Crystals that contain hydrogen: minimum optical phonon frequency, density of states near the Fermi level and volume per atom

Below are 10 crystals that contain hydrogen. For each one the table gives the minimum optical phonon frequency, density of states near the Fermi level and volume per atom, as calculated with r2SCAN in VASP.

<table>
<tr><th>crystal</th><th>structure</th><th>min. optical phonon at Γ (cm⁻¹)</th><th>DOS within 0.2 eV of the Fermi level (states/eV per atom)</th><th>volume per atom (Å³)</th></tr>
<tr><td>SmH2</td><td>fluorite</td><td>777</td><td>1.7</td><td>14.2</td></tr>
<tr><td>TiH</td><td>P4_2/mmc</td><td>205</td><td>0.5</td><td>9.9</td></tr>
<tr><td>VH2</td><td>fluorite</td><td>1153</td><td>0.5</td><td>6.1</td></tr>
<tr><td>ZrH2</td><td>fluorite</td><td>1037</td><td>0.4</td><td>9.2</td></tr>
<tr><td>TiH2</td><td>I4/mmm</td><td>1080</td><td>0.3</td><td>7.1</td></tr>
<tr><td>AcH2</td><td>fluorite</td><td>786</td><td>0.3</td><td>17.2</td></tr>
<tr><td>MgAlHC</td><td>P4/mmm</td><td>199</td><td>0.1</td><td>9.8</td></tr>
<tr><td>InH2F</td><td>P4/mmm</td><td>83</td><td>0.1</td><td>15.1</td></tr>
<tr><td>GaH2F</td><td>P4/mmm</td><td>134</td><td>0.1</td><td>11.2</td></tr>
<tr><td>BaGa2H2</td><td>P-3m1</td><td>97</td><td>0.0</td><td>17.5</td></tr>
</table>

At the top end of the density of states near the Fermi level range sits SmH2 with 1.7 states/eV per atom, and at the bottom end sits BaGa2H2 with 0.0 states/eV per atom. Crystals with a higher minimum optical phonon frequency tend to have a higher density of states near the Fermi level as well, though there are exceptions. Exceptions exist. Take TiH2: its minimum optical phonon frequency, 1080 cm⁻¹, is higher than that of SmH2, 777 cm⁻¹. Yet its density of states near the Fermi level, 0.3 states/eV per atom, is lower than that of SmH2, 1.7 states/eV per atom. Likewise, the minimum optical phonon frequency of AcH2 (786 cm⁻¹) is higher than that of TiH (205 cm⁻¹), yet the density of states near the Fermi level of AcH2 is lower, at 0.3 states/eV per atom against 0.5 states/eV per atom.